Films that contain magnesium: ionisation energy and band gap

This table holds calculated ionisation energy and band gap for 15 films that contain magnesium. The method was HSE06@PBE, and the program was GPAW. The crystal structures were relaxed beforehand with PBE.

| crystal | crystal structure | film | ionisation energy (eV) | band gap (eV) |
|---|---|---|---|---|
| MgZn3O4(010) | Cm | 4.9 Å | 7.3 | 3.56 |
| MgZn2SeS2(100) | I-4m2 | 4.0 Å | 6.7 | 3.69 |
| CaMgF4(010) | Cmmm | 7.1 Å | 10.4 | 8.18 |
| MgZnSe2(11-20) | R3m | 8.3 Å | 6.6 | 3.13 |
| MgF2(001) | rutile | 4.6 Å | 9.5 | 7.76 |
| Mg2HF3(100) | – | 9 Å, H at the surface | 7.4 | 5.67 |
| Mg2SeS(11-20) | P3m1 | 4.1 Å | 7.2 | 4.19 |
| Mg3ZnO4(100) | – | 8 Å, Mg at the surface | 6.2 | 4.00 |
| LiMgP(10-10) | P-62m | 22.7 Å | 4.3 | 1.06 |
| MgZnF4(100) | Cmmm | 13.4 Å | 10.9 | 6.58 |
| MgO(110) | zinc blende | 8.2 Å | 6.8 | 4.33 |
| MgBeO2(11-20) | P3m1 | 4.5 Å | 6.8 | 4.90 |
| Mg3Te2Se(10-10) | – | 12 Å, Se at the surface | 6.3 | 3.13 |
| KMgAs(100) | P4/nmm | 4.6 Å | 3.1 | 1.60 |
| MgCdTe2(11-20) | R3m | 4.6 Å | 6.1 | 3.05 |

Crystals with a higher ionisation energy mostly have a larger band gap as well. MgZn3O4(010) and MgO(110) go against this tendency. The ionisation energy of MgZn3O4(010) is 7.3 eV and that of MgO(110) is 6.8 eV, but the band gap of MgZn3O4(010), 3.56 eV, is smaller than that of MgO(110), 4.33 eV. MgZnSe2(11-20) and Mg3ZnO4(100) are also an exception: MgZnSe2(11-20) has the higher ionisation energy (6.6 eV against 6.2 eV), yet its band gap is smaller (3.13 eV against 4.00 eV).